Table of mean nearest-neighbour distance and ionisation energy for films with (11-20) faces

Recorded below are the mean nearest-neighbour distance and ionisation energy of 10 films with (11-20) faces. Every value was calculated with PBEsol using Quantum ESPRESSO.

| crystal | crystal structure | film | mean nearest-neighbour distance (Å) | ionisation energy (eV) |
|---|---|---|---|---|
| Cd2AsBr(11-20) | P3m1 | 6.2 Å | 2.6689 | 5.092 |
| HgCdSe2(11-20) | P3m1 | 6.5 Å | 2.5927 | 5.670 |
| Ga5Sb2As2P(11-20) | R3m | 8.2 Å | 2.4518 | 4.818 |
| AlAs(11-20) | wurtzite | 6.0 Å | 2.4342 | 5.466 |
| Zn3CdHgS5(11-20) | R3m | 3.9 Å | 2.2822 | 5.992 |
| ScInN2(11-20) | R-3m | 8.1 Å | 2.1768 | 3.969 |
| CsRb3CuIrC4(11-20) | P3m1 | 10.9 Å | 2.0821 | 1.926 |
| La2MgTiO6(11-20) | R-3 | 5.6 Å | 1.9852 | 5.827 |
| Al2PN(11-20) | P3m1 | 8.6 Å | 1.9786 | 5.050 |
| LiTaO3(11-20) | R3c | 10.3 Å | 1.8866 | 6.845 |

Whether the mean nearest-neighbour distance is high or low tells little about the ionisation energy of these crystals.